**Crystals of four elements compared by entropy at 298 K, elastic constant C33, elastic constant C44 and elastic constant C13**

The table below lists the entropy at 298 K, elastic constant C33, elastic constant C44 and elastic constant C13 of 6 crystals of four elements, all calculated with r2SCAN in VASP.

```
crystal             entropy at 298 K (J/(K·mol of atoms))  C33 (GPa)  C44 (GPa)  C13 (GPa)
Cu2HgSiTe4 (I-42m)                                   41.9       71.1      33.56       44.0
Cu2HgSiSe4 (I-42m)                                   38.5       82.4      34.65       56.5
In4SbAs2P (P-42m)                                    38.4       78.9      35.29       42.5
Ga4SbAs2P (P-42m)                                    32.2      111.8      57.24       48.6
Cu2HgSiS4 (I-42m)                                    31.9      101.7      39.67       67.1
Al4SbAs2P (P-42m)                                    26.6      112.6      54.86       53.5
```

Of all the crystals in the table, Cu2HgSiTe4 has the highest entropy at 298 K at 41.9 J/(K·mol of atoms), while Al4SbAs2P has the lowest entropy at 298 K at 26.6 J/(K·mol of atoms). As a rule of thumb, the elastic constant C33 tends to be lower where the entropy at 298 K is higher. There are exceptions. Cu2HgSiSe4 goes against this: its entropy at 298 K is higher than that of In4SbAs2P (38.5 J/(K·mol of atoms) against 38.4 J/(K·mol of atoms)), yet its elastic constant C33 is higher (82.4 GPa against 78.9 GPa).